# Computed band gaps of crystals of space group I-4

We calculate the band gaps of 12 crystals of space group I-4 with PBEsol in GPAW and collect the values in the table below. We take the crystal structures from an earlier relaxation with PBE. The mean atomic mass does not come from the calculations. It follows from the formula.

| crystal | band gap (eV) | mean atomic mass (u) |
|---|---|---|
| AlGaAg2Te4 | 0.492 | 102.9 |
| MgCu2SnS4 | 0.221 | 49.8 |
| Cu2HgSiTe4 | 0.000 | 108.3 |
| Ba2WMoO8 | 3.901 | 56.9 |
| Ga2CuAgSe4 | 0.000 | 78.3 |
| Zn4TeSe2S | 1.071 | 72.4 |
| GaTlCu2S4 | 0.000 | 66.2 |
| ZnSO4 | 4.493 | 26.9 |
| SrHfTiPbO6 | 2.423 | 61.7 |
| Si5GeN8 | 3.462 | 23.2 |
| BaCaTiSnO6 | 2.679 | 44.0 |
| MgZnCd2Te4 | 1.001 | 103.1 |

The mean band gap is 3.374 eV for the 4 crystals that contain oxygen and 0.781 eV for all others. The band gap and the mean atomic mass largely move in opposite directions. Compare MgZnCd2Te4 with GaTlCu2S4: MgZnCd2Te4 has the larger band gap (1.001 eV versus 0.000 eV) but the higher mean atomic mass (103.1 u versus 66.2 u). Calculations of this kind do not show whether all of these crystals can be made, and some of them exist only on paper.